# The formation energy, bulk modulus and elastic constant C11 of crystals of three elements

This table holds calculated values of the formation energy, bulk modulus and elastic constant C11 for 15 crystals of three elements, obtained with r2SCAN in the unnamed plane-wave code.

| crystal | formation energy (eV/atom) | bulk modulus (GPa) | C11 (GPa) |
|---|---|---|---|
| Mo2BAs (P-6m2) | −0.17 | 232.0 | 338.84 |
| RuWGe2 (Heusler) | 0.27 | 220.6 | 323.23 |
| Nb3Al2W3 (R32) | −0.14 | 210.6 | 326.63 |
| AlInO3 (R-3c) | −2.48 | 205.7 | 347.01 |
| Cu2AgPt (I-4m2) | −0.01 | 165.8 | 180.18 |
| Y3AlO6 (R3) | −3.62 | 155.4 | 302.97 |
| TaAgO3 (Fd-3m) | −2.17 | 142.9 | 217.26 |
| TiAl6W (P4/mmm) | −0.32 | 137.1 | 239.62 |
| HfNbSi (P3m1) | −0.17 | 130.2 | 196.06 |
| ZnGaAu (half-Heusler) | −0.21 | 96.5 | 104.33 |
| Si4Ge5Sn (I-4m2) | 0.05 | 77.2 | 160.68 |
| In6SbAs5 (P3m1) | −0.35 | 54.4 | 94.12 |
| Zn3Te2Se (P3m1) | −0.63 | 53.7 | 94.25 |
| Mg3TeS2 (P3m1) | −1.40 | 49.5 | 79.75 |
| CoPtCl6 (R-3) | −0.71 | 42.0 | 65.89 |

The bulk modulus is highest for Mo2BAs, at 232.0 GPa, and lowest for CoPtCl6, at 42.0 GPa. The elastic constant C11 and the bulk modulus largely go together: a higher elastic constant C11 usually comes with a higher bulk modulus. An exception is TiAl6W: its elastic constant C11 of 239.62 GPa is higher than that of Cu2AgPt (180.18 GPa), while its bulk modulus of 137.1 GPa is lower than that of Cu2AgPt (165.8 GPa). AlInO3 and RuWGe2 form a further exception: AlInO3 has the higher elastic constant C11 (347.01 GPa against 323.23 GPa), yet its bulk modulus of 205.7 GPa is lower than the 220.6 GPa of RuWGe2.